**Table of band gap and ionisation energy for films that contain antimony**

We calculated the band gap and ionisation energy of 16 films that contain antimony. The method was HSE06. The program was VASP 6.6.1. The results are collected in the table below. The crystal structures were relaxed before these calculations. This was done with another method, PBE.

```
crystal,crystal structure,film,band gap (eV),ionisation energy (eV)
SrSb2O6(11-20),P-31m,8.0 Å,3.46,8.3
Na2BiSbO4(100),C2,14.7 Å,2.38,6.2
GaInSbAs(11-20),P3m1,4.4 Å,2.20,5.6
AlSb(110),zinc blende,4.4 Å,2.08,5.6
Al2GaSb3(11-20),P3m1,4.4 Å,1.94,5.5
GaAlSb2(11-20),R3m,4.4 Å,1.83,5.4
CdSbS2Cl(001),Pnma,12.8 Å,1.64,6.0
AlGaSbAs(11-20),R3m,8.5 Å,1.54,5.3
GaIn2SbP2(11-20),P3m1,8.5 Å,1.53,5.2
GaIn2Sb2As(11-20),P3m1,9.0 Å,1.35,5.1
Al4SbAsP2(010),Cm,10.1 Å,1.34,5.7
In3SbAsP(100),Imm2,11.1 Å,1.04,5.0
Ga3Sb2P(100),I-4m2,8.5 Å,1.03,5.0
AlInSbAs(11-20),R3m,6.6 Å,0.90,5.3
ZnSnSb2(110),I-42d,9.0 Å,0.60,4.9
Ga3SbP2(010),Imm2,6.1 Å,0.16,4.8
```

The ionisation energy is highest for SrSb2O6(11-20). Its value is 8.3 eV. The ionisation energy is lowest for Ga3SbP2(010). Its value is 4.8 eV. Now compare the band gap with the ionisation energy. Crystals with a larger band gap mostly have a higher ionisation energy as well. This is a tendency, not a strict rule. Be careful with this trend. For GaAlSb2(11-20), the band gap is 1.83 eV and the ionisation energy is 5.4 eV. For Al4SbAsP2(010), the band gap is 1.34 eV and the ionisation energy is 5.7 eV. Here the larger band gap comes with an ionisation energy that is lower.